Calculated mean nearest-neighbour distance and density of states near the Fermi level across films that contain molybdenum

The table below collects the calculated mean nearest-neighbour distance and density of states near the Fermi level of 14 films that contain molybdenum, obtained with PBEsol in Quantum ESPRESSO.

```
crystal        crystal structure                     film  mean nearest-neighbour distance (Å)  DOS within 0.2 eV of the Fermi level (states/eV per atom)
MnCoMoB4(001)                  –  12 Å, Mn at the surface                                1.936                                                      0.426
MoB2(11-20)               P6/mmm                   10.6 Å                                1.939                                                      0.503
TiMoC(11-20)                P3m1                    4.5 Å                                2.026                                                      0.826
MoN(11-20)               WC type                    5.7 Å                                2.072                                                      0.456
MoC(11-20)               WC type                    7.2 Å                                2.100                                                      0.454
MoP2(010)                 Cmc2_1                   11.1 Å                                2.264                                                      0.261
W3MoSi8(010)                Immm                    7.8 Å                                2.536                                                      0.537
BaMoS3(10-10)           P6_3/mmc                    5.8 Å                                2.556                                                      0.496
W3Mo2(110)                  C2/m                    8.4 Å                                2.588                                                      0.745
W2Mo5(0001)                 R-3m                   19.0 Å                                2.638                                                      0.704
WMo4(010)                   Fmmm                    8.9 Å                                2.649                                                      0.912
CdMo6Sn(0001)                  –   9 Å, Cd at the surface                                2.658                                                      0.892
TaMo(100)                   Cmmm                    9.6 Å                                2.668                                                      1.220
Ta2W4Mo3(001)                  –  14 Å, Ta at the surface                                2.702                                                      0.925
```

Across the table, the density of states near the Fermi level is highest for TaMo(100) (1.220 states/eV per atom) and lowest for MoP2(010) (0.261 states/eV per atom). Crystals with a larger mean nearest-neighbour distance mostly have a higher density of states near the Fermi level as well. Against this tendency, BaMoS3(10-10) has a larger mean nearest-neighbour distance than TiMoC(11-20) (2.556 Å against 2.026 Å) but a lower density of states near the Fermi level (0.496 states/eV per atom against 0.826 states/eV per atom). Another counterexample involves MoP2(010) and MoB2(11-20). The mean nearest-neighbour distance of MoP2(010) is larger, at 2.264 Å against 1.939 Å for MoB2(11-20), whereas its density of states near the Fermi level, 0.261 states/eV per atom, is lower than that of MoB2(11-20), 0.503 states/eV per atom. Although W2Mo5(0001) and TaMo(100) are almost alike in mean nearest-neighbour distance, at 2.638 Å and 2.668 Å, their densities of states near the Fermi level of 0.704 states/eV per atom and 1.220 states/eV per atom are clearly apart.